# Computed band gap and effective electron mass for crystals that contain gallium

Each row is one of 6 crystals that contain gallium, and the columns give its band gap and effective electron mass as calculated with PBEsol using SIESTA.

```
crystal            band gap (eV)  electron mass (mₑ)
AlGaInN3 (P3m1)             0.86                0.14
Ga6InN7 (R-3m)              0.38                0.22
Ga2CdS4 (spinel)            1.50                0.26
ZnAl3GaCdO8 (R3m)           2.89                0.29
LaY2GaO6 (P3m1)             2.03                0.63
LaYGa2O6 (I-42m)            3.67                0.77
```

There is a clear tendency in the table. Crystals whose band gap is larger usually have an effective electron mass that is larger. Not every pair follows this. For AlGaInN3 and Ga6InN7 the band gap is 0.86 eV and 0.38 eV, and the effective electron mass is 0.14 mₑ and 0.22 mₑ, so AlGaInN3 has the larger band gap but the smaller effective electron mass. The 3 crystals that contain oxygen have a mean band gap of 2.86 eV, the others one of 0.91 eV. Among these crystals, Ga6InN7 has the smallest band gap (0.38 eV) and LaYGa2O6 the largest (3.67 eV).